For 6 crystals of space group R3m that contain sulfur, the band gaps were calculated with AM05 using SIESTA 5.4.2, and the results are given below. Structures used here come from an earlier relaxation with rev-vdW-DF2. The mean atomic mass is not a calculated result but follows from the formula.

| crystal | mean atomic mass (u) | band gap (eV) |
|---|---|---|
| GeSb2Te3S | 104.4 | 0.3 |
| HgSnS2 | 95.9 | 0.7 |
| PbSnS2 | 97.5 | 0.8 |
| CdSnS2 | 73.8 | 0.8 |
| ZnSnS2 | 62.1 | 0.9 |
| WS2 | 82.7 | 1.0 |

The largest band gap in the table belongs to WS2, at 1.0 eV, and the smallest to GeSb2Te3S, at 0.3 eV. Crystals with a higher mean atomic mass mostly have a smaller band gap. Compare PbSnS2 and HgSnS2: the mean atomic mass is 97.5 u for PbSnS2 and 95.9 u for HgSnS2, while the band gap is 0.8 eV and 0.7 eV. So the crystal with the higher mean atomic mass here has the larger band gap. Replacing one element with the next heavier one of its group lowers the band gap each time: ZnSnS2 0.9 eV, CdSnS2 0.8 eV, HgSnS2 0.7 eV.